Carbon interstitials: density of states near the Fermi level and defect formation energy

The density of states near the Fermi level and defect formation energy listed here for 17 carbon interstitials are calculated values (r2SCAN, GPAW).

| crystal | crystal structure | defect | DOS within 0.4 eV of the Fermi level (states/eV per atom) | defect formation energy (eV) |
|---|---|---|---|---|
| TaC | rock salt | C interstitial, cell of 33 atoms | 0.274 | 7.0 |
| Hf2NbCN2 | P3m1 | C interstitial, cell of 25 atoms | 0.275 | 4.1 |
| Hf2InC | P6_3/mmc | C interstitial, cell of 33 atoms | 0.346 | 2.7 |
| TiNbB4 | P6/mmm | C interstitial, cell of 25 atoms | 0.234 | 6.1 |
| ZrTiH4 | C2/m | C interstitial, cell of 25 atoms | 0.353 | 1.6 |
| NbS | NiAs type | C interstitial, cell of 37 atoms | 0.552 | 2.6 |
| TiH2 | fluorite | C interstitial, cell of 49 atoms | 0.438 | 1.9 |
| HfTiCN | P4/mmm | C interstitial, cell of 33 atoms | 0.281 | 4.0 |
| Ta2NbC3 | P-3m1 | C interstitial, cell of 25 atoms | 0.306 | 5.3 |
| MoB2 | P6/mmm | C interstitial, cell of 25 atoms | 0.334 | 4.5 |
| Zr2TiN3 | P2/m | C interstitial, cell of 25 atoms | 0.327 | 3.4 |
| MoSiC2 | P3m1 | C interstitial, cell of 33 atoms | 0.324 | 1.9 |
| RuReB4 | P-6m2 | C interstitial, cell of 25 atoms | 0.221 | 5.3 |
| TiNbAlC | P-3m1 | C interstitial, cell of 33 atoms | 0.357 | 1.5 |
| Zr2SnC | P6_3/mmc | C interstitial, cell of 33 atoms | 0.354 | 2.2 |
| NiGe2 | fluorite | C interstitial, cell of 25 atoms | 0.380 | 4.1 |
| Co | fcc | C interstitial, cell of 28 atoms | 0.843 | 1.8 |

The highest density of states near the Fermi level belongs to the C interstitial in Co, at 0.843 states/eV per atom, and the lowest density of states near the Fermi level to the C interstitial in RuReB4, at 0.221 states/eV per atom. Sorting by defect formation energy roughly reverses the order by density of states near the Fermi level, with lower densities of states near the Fermi level mostly among crystals of higher defect formation energy. The tendency fails for the C interstitial in NiGe2 compared with the C interstitial in MoSiC2. Its defect formation energy is higher (4.1 eV against 1.9 eV), but its density of states near the Fermi level is higher (0.380 states/eV per atom against 0.324 states/eV per atom).

Only neutral defects are considered, and the atoms removed or added are exchanged with the pure elements.